**Table of surface energy, electron affinity and ionisation energy for films that contain carbon**

For 9 films that contain carbon we computed the surface energy, electron affinity and ionisation energy with PBE in VASP, and the results are collected in the table.

| crystal | crystal structure | film | surface energy (J/m²) | electron affinity (eV) | ionisation energy (eV) |
|---|---|---|---|---|---|
| Rb4AuIrC4(11-20) | P-3m1 | 5.5 Å | 0.17 | 0.831 | 1.1 |
| TaWCO(11-20) | P3m1 | 6.1 Å | 0.74 | 4.028 | 4.1 |
| BaCO3(11-20) | R3m | 8.1 Å | 0.44 | 1.242 | 5.0 |
| MoSi3C4(11-20) | P3m1 | 6.2 Å | 2.21 | 4.786 | 4.9 |
| Si5PbC6(10-10) | P31m | 9.6 Å | 2.30 | 4.332 | 5.8 |
| Cs2PtC2(11-20) | P-3m1 | 11.5 Å | 0.23 | 1.180 | 1.9 |
| SiGe2C3(010) | Cm | 6.4 Å | 0.99 | 4.412 | 4.7 |
| GeSn4C3(11-20) | P3m1 | 7.5 Å | 0.80 | 4.235 | 4.6 |
| Al4SiC2(11-20) | R-3m | 3.6 Å | 1.13 | 3.737 | 4.5 |

A larger electron affinity is usually found in the crystals with a higher surface energy, although not in every case. Compare Al4SiC2(11-20) with GeSn4C3(11-20). Although Al4SiC2(11-20) has a higher surface energy (1.13 J/m² versus 0.80 J/m²), its electron affinity is smaller (3.737 eV versus 4.235 eV). Si5PbC6(10-10) has the highest surface energy in the table, at 2.30 J/m², and Rb4AuIrC4(11-20) has the lowest surface energy, at 0.17 J/m². If we split the table into the 4 crystals that contain silicon and the rest, the mean surface energy comes out at 1.66 J/m² and 0.48 J/m² respectively.